## Calculated refractive index and minimum direct gap for crystals of three elements

This table reports the refractive index and minimum direct gap of 7 crystals of three elements, calculated with LDA using Quantum ESPRESSO 7.5. For every crystal, the structure entering these calculations had first been relaxed with PBEsol.

```
crystal	structure	long-wavelength refractive index	minimum direct gap (eV)
Cs2SiF6	Fm-3m	1.440	7.02
MgZnO2	P4/mmm	2.073	2.87
SrHfO3	R3m	2.090	4.06
K2PdCl4	P4/mmm	1.692	1.48
La2SeO2	P-3m1	2.393	2.42
Al4AsP3	I-42m	2.952	1.41
LiAlO2	P4_12_12	1.667	4.63
```

Moving to entries with a larger minimum direct gap, one usually finds that the refractive index is lower. One deviation concerns SrHfO3 and K2PdCl4, where the minimum direct gap is larger for SrHfO3 (4.06 eV, compared with 1.48 eV for K2PdCl4) but the refractive index of SrHfO3 (2.090) is higher than that of K2PdCl4 (1.692).